**A table of mean nearest-neighbour distance and density for crystals that contain germanium**

We calculated the mean nearest-neighbour distance and density of 17 crystals that contain germanium with SevenNet-0, using SevenNet, and collected the results in the table. You can get the mean atomic mass from the formula alone, without any calculation of the crystal.

```
crystal	structure	mean atomic mass (u)	mean nearest-neighbour distance (Å)	density (g/cm³)
Ge4PbTe2Se3	R3m	98.98	2.798	6.011
LaRu2Ge2	I4/mmm	97.26	2.642	8.434
Ge2Sb2Te3S2	Cm	92.86	2.607	4.890
Y5Ge3	P6_3/mcm	82.80	2.967	5.400
LaFe2Ge2	I4/mmm	79.17	2.552	7.419
SiGe6Sn	P3m1	72.82	2.494	4.900
Si2GeSn	Pmma	61.88	2.462	4.223
Ti5Ge3	P6_3/mcm	57.15	2.595	5.834
TiNiSiGe	Pmn2_1	51.82	2.426	6.081
Y2MoGeS8	I-4m2	50.24	2.318	3.301
PtGeF6	R-3m	47.71	2.026	4.545
GeSn3O8	Immm	46.40	1.991	6.485
Ge5SnN8	F-43m	42.42	1.989	6.466
HfTi2GeO8	Cm	39.57	1.934	5.383
Si7Ge	R3	33.65	2.357	2.924
TiGeO4	P-42_1m	30.75	1.922	4.970
SiGeO4	P-42_1m	27.45	1.804	5.159
```

Y5Ge3 has the largest mean nearest-neighbour distance, 2.967 Å, and SiGeO4 the smallest, 1.804 Å. As a rule, the higher the mean atomic mass, the larger the mean nearest-neighbour distance, though not without exceptions. One pair that goes against it is GeSn3O8 (mean atomic mass 46.40 u, mean nearest-neighbour distance 1.991 Å) and Si7Ge (mean atomic mass 33.65 u, mean nearest-neighbour distance 2.357 Å). GeSn3O8 has the higher mean atomic mass, yet its mean nearest-neighbour distance is smaller.